We tabulate the density and volume per atom for 12 crystals of space group C2/m. Every entry was calculated. The method is PBE, and the program is VASP 6.6.1.

| crystal | density (g/cm³) | volume per atom (Å³) |
|---|---|---|
| LaAlSi2O7 | 4.258 | 11.84 |
| Ni3Cu5Pt2 | 11.817 | 12.42 |
| NbSb2 | 8.085 | 23.03 |
| ZrTi3S2O6 | 4.159 | 13.14 |
| Cd5Te3Se2 | 6.838 | 26.78 |
| CoMo2S4 | 5.904 | 15.23 |
| W5Mo3N8 | 13.449 | 10.18 |
| TiV2WS8 | 4.439 | 18.39 |
| In3Au5S4 | 7.759 | 25.99 |
| W3Mo2 | 15.403 | 16.03 |
| Pb4AsTe2Br | 7.603 | 33.82 |
| YInO3 | 5.752 | 14.53 |

Knowing the volume per atom does not help to predict the density for these crystals. Density is the mean atomic mass divided by the volume per atom. With the mass in u and the volume in Å³, multiplying by 1.6605 gives g/cm³. The largest volume per atom belongs to Pb4AsTe2Br, with 33.82 Å³. The smallest belongs to W5Mo3N8, with 10.18 Å³.